# Table of change in volume per atom, distance to the site's neighbours and maximum atomic spin moment for point defects in crystals that contain oxygen

The change in volume per atom, distance to the site's neighbours and maximum atomic spin moment shown here for 8 point defects in crystals that contain oxygen come from r2SCAN+rVV10 calculations run in the unnamed code.

```
crystal    crystal structure                      defect  change in volume (%)  mean distance to neighbours (Å)  max. spin moment of an atom (μB)
PbSeO3                P2_1/m  Au-doped, cell of 30 atoms                 0.236                           2.7851                             0.466
AlWO4                   C2/m  Br-doped, cell of 36 atoms                 5.329                           2.3496                             0.179
YCuO2                   R-3m  Cd-doped, cell of 28 atoms                 0.991                           2.1921                             0.119
AlGa3O6                   R3  Zn-doped, cell of 40 atoms                 0.435                           2.0572                             0.126
HfO2                P4_2/nmc                     12.5% W                −1.466                           2.0052                             1.095
LaAlO3                  R-3c  Co-doped, cell of 40 atoms                 1.195                           1.9639                             3.050
BaSrTi2O6                R3m  Fe-doped, cell of 40 atoms                −0.952                           1.9596                             3.293
LiLa2FeO6                R-3  Ru-doped, cell of 40 atoms                 2.009                           1.9325                             2.459
```

Crystals with a larger maximum atomic spin moment tend to have a smaller distance to the site's neighbours. Au-doped PbSeO3 doesn't follow this tendency: its maximum atomic spin moment is larger than that of Cd-doped YCuO2 (0.466 μB against 0.119 μB), yet its distance to the site's neighbours is larger (2.7851 Å against 2.1921 Å). Among these, Au-doped PbSeO3 has the largest distance to the site's neighbours (2.7851 Å) and Ru-doped LiLa2FeO6 has the smallest distance to the site's neighbours (1.9325 Å).